**Calculated Young's modulus, transverse speed of sound and elastic constant C13 of crystals that contain vanadium**

Calculations with SevenNet-l3i5 in SevenNet gave the Young's modulus, transverse speed of sound and elastic constant C13 of 11 crystals that contain vanadium, which are collected in this table.

```
crystal     structure  Young's modulus (GPa)  transverse speed of sound (km/s)  C13 (GPa)
ScVSi2S2         P4mm                    111                             3.393         71
ZrVC              R3m                    128                             2.779         97
Ti3V3Al2C4       P3m1                    205                             4.150         99
TiV4CN4          P3m1                    401                             5.106        133
V2C         CdI2 type                    202                             3.621        157
VMoC             P3m1                    194                             3.129        170
Ta3VCN3          P3m1                    378                             3.366        172
VMo2C3          P-6m2                    415                             4.563        184
HfV2C3          P-3m1                    404                             4.296        191
HfVNi2         P4/mmm                     74                             1.590        192
VWC              P3m1                    241                             2.798        218
```

The highest Young's modulus in the table, 415 GPa, was found for VMo2C3. The lowest, 74 GPa, was found for HfVNi2. In most cases, a higher transverse speed of sound went with a higher Young's modulus. The tendency did not hold for ScVSi2S2 and VWC. ScVSi2S2 had a transverse speed of sound of 3.393 km/s and a Young's modulus of 111 GPa, while VWC had 2.798 km/s and 241 GPa, so the higher transverse speed of sound came with the lower Young's modulus.